Comparing lattice parameter b and density of states near the Fermi level across crystals of space group Pmm2 that contain iridium

The following table covers 17 crystals of space group Pmm2 that contain iridium. It shows their calculated lattice parameter b and density of states near the Fermi level, obtained with PBE in VASP 6.6.1.

```json
[
  {"crystal": "FeNi2Ir", "b (Å)": 3.680, "DOS within 0.2 eV of the Fermi level (states/eV per atom)": 1.184},
  {"crystal": "CuIrMo2", "b (Å)": 4.402, "DOS within 0.2 eV of the Fermi level (states/eV per atom)": 0.712},
  {"crystal": "Ta5NbPtIr", "b (Å)": 5.187, "DOS within 0.2 eV of the Fermi level (states/eV per atom)": 0.732},
  {"crystal": "AgPt2IrMo4", "b (Å)": 4.510, "DOS within 0.2 eV of the Fermi level (states/eV per atom)": 0.723},
  {"crystal": "CuIrW2", "b (Å)": 4.422, "DOS within 0.2 eV of the Fermi level (states/eV per atom)": 0.665},
  {"crystal": "MnAuIr2", "b (Å)": 3.864, "DOS within 0.2 eV of the Fermi level (states/eV per atom)": 0.951},
  {"crystal": "Co3Ir", "b (Å)": 4.124, "DOS within 0.2 eV of the Fermi level (states/eV per atom)": 1.118},
  {"crystal": "Nb2CuIr", "b (Å)": 4.546, "DOS within 0.2 eV of the Fermi level (states/eV per atom)": 0.862},
  {"crystal": "Co2NiIr", "b (Å)": 4.138, "DOS within 0.2 eV of the Fermi level (states/eV per atom)": 1.099},
  {"crystal": "Ag2AuIr", "b (Å)": 4.806, "DOS within 0.2 eV of the Fermi level (states/eV per atom)": 0.741},
  {"crystal": "CoIrSiGe", "b (Å)": 3.623, "DOS within 0.2 eV of the Fermi level (states/eV per atom)": 0.486},
  {"crystal": "VPtIrRe", "b (Å)": 4.396, "DOS within 0.2 eV of the Fermi level (states/eV per atom)": 0.573},
  {"crystal": "Ir2RuW", "b (Å)": 4.384, "DOS within 0.2 eV of the Fermi level (states/eV per atom)": 0.612},
  {"crystal": "Ag3Ir", "b (Å)": 4.805, "DOS within 0.2 eV of the Fermi level (states/eV per atom)": 0.640},
  {"crystal": "AgIrW2", "b (Å)": 4.535, "DOS within 0.2 eV of the Fermi level (states/eV per atom)": 0.674},
  {"crystal": "PtIrW2", "b (Å)": 4.492, "DOS within 0.2 eV of the Fermi level (states/eV per atom)": 0.501},
  {"crystal": "IrMo3", "b (Å)": 4.588, "DOS within 0.2 eV of the Fermi level (states/eV per atom)": 1.062}
]
```

The lattice parameter b does not follow the density of states near the Fermi level in any obvious way. Neither one rises or falls with the other across the table. Of the crystals in the table, 4 contain tungsten. These have a mean density of states near the Fermi level of 0.613 states/eV per atom. The other crystals have a mean of 0.837 states/eV per atom. For the density of states near the Fermi level, the two ends of the range are FeNi2Ir and CoIrSiGe. FeNi2Ir sits at the top with 1.184 states/eV per atom, and CoIrSiGe sits at the bottom with 0.486 states/eV per atom. These results come from calculations alone. They do not show that all of the crystals can be made, and some have only ever existed on paper.